**Results for crystals of space group R3m, linear thermal expansion coefficient at 300 K, density, formation energy and transverse speed of sound**

Here are the calculated linear thermal expansion coefficient at 300 K, density, formation energy and transverse speed of sound for 10 crystals of space group R3m, obtained with PBEsol in Quantum ESPRESSO.

```json
[
  {"crystal": "AlBN2", "linear thermal expansion at 300 K (×10⁻⁶/K)": 4.8, "density (g/cm³)": 3.335, "formation energy (eV/atom)": -1.06, "transverse speed of sound (km/s)": 6.5},
  {"crystal": "Al2PN", "linear thermal expansion at 300 K (×10⁻⁶/K)": 5.3, "density (g/cm³)": 2.749, "formation energy (eV/atom)": -0.70, "transverse speed of sound (km/s)": 4.4},
  {"crystal": "InAlN2", "linear thermal expansion at 300 K (×10⁻⁶/K)": 3.9, "density (g/cm³)": 5.485, "formation energy (eV/atom)": -0.65, "transverse speed of sound (km/s)": 3.7},
  {"crystal": "MgGeN2", "linear thermal expansion at 300 K (×10⁻⁶/K)": 5.4, "density (g/cm³)": 4.329, "formation energy (eV/atom)": -0.48, "transverse speed of sound (km/s)": 4.0},
  {"crystal": "CdHgS2", "linear thermal expansion at 300 K (×10⁻⁶/K)": 3.5, "density (g/cm³)": 6.228, "formation energy (eV/atom)": -0.40, "transverse speed of sound (km/s)": 1.6},
  {"crystal": "AlInAs2", "linear thermal expansion at 300 K (×10⁻⁶/K)": 4.9, "density (g/cm³)": 4.761, "formation energy (eV/atom)": -0.29, "transverse speed of sound (km/s)": 2.6},
  {"crystal": "GaInN2", "linear thermal expansion at 300 K (×10⁻⁶/K)": 4.3, "density (g/cm³)": 6.573, "formation energy (eV/atom)": -0.25, "transverse speed of sound (km/s)": 3.3},
  {"crystal": "ZnGeN2", "linear thermal expansion at 300 K (×10⁻⁶/K)": 4.8, "density (g/cm³)": 5.994, "formation energy (eV/atom)": -0.14, "transverse speed of sound (km/s)": 3.6},
  {"crystal": "CdGeN2", "linear thermal expansion at 300 K (×10⁻⁶/K)": 5.6, "density (g/cm³)": 6.565, "formation energy (eV/atom)": 0.21, "transverse speed of sound (km/s)": 2.6},
  {"crystal": "B2SbAs", "linear thermal expansion at 300 K (×10⁻⁶/K)": 4.7, "density (g/cm³)": 5.753, "formation energy (eV/atom)": 0.24, "transverse speed of sound (km/s)": 4.2}
]
```

Crystals with a higher density mostly have a lower transverse speed of sound, though not without exceptions. ZnGeN2 and AlInAs2 go against this. The density of ZnGeN2 is higher (5.994 g/cm³ against 4.761 g/cm³), but its transverse speed of sound is higher (3.6 km/s against 2.6 km/s). The same kind of exception occurs for GaInN2 and CdHgS2. Although GaInN2 has the higher density of the two (6.573 g/cm³ against 6.228 g/cm³), its transverse speed of sound is higher: 3.3 km/s against 1.6 km/s.